The calculations cover 7 crystals that contain barium. They were run with r2SCAN in VASP. The table collects the resulting elastic constant C13 and longitudinal speed of sound.

| crystal | C13 (GPa) | longitudinal speed of sound (km/s) |
|---|---|---|
| Ba2ZrTiO6 (P4/mmm) | 97.4 | 7.2 |
| BaCaZr2O6 (P4/mmm) | 78.8 | 7.3 |
| Ba2ZrPbO6 (P4/mmm) | 77.4 | 6.1 |
| Ba2InSbO6 (P4/mmm) | 75.3 | 6.0 |
| BaAgAs (P6_3/mmc) | 25.6 | 3.8 |
| BaMgSi (P4/nmm) | 22.9 | 4.4 |
| BaAlPb (P-6m2) | 16.8 | 3.3 |

Crystals with a higher elastic constant C13 mostly have a higher longitudinal speed of sound as well. This is a tendency, not a strict rule. Compare Ba2ZrTiO6 with BaCaZr2O6. The elastic constant C13 of Ba2ZrTiO6 is higher, 97.4 GPa against 78.8 GPa. But the longitudinal speed of sound of Ba2ZrTiO6 is lower, 7.2 km/s against 7.3 km/s.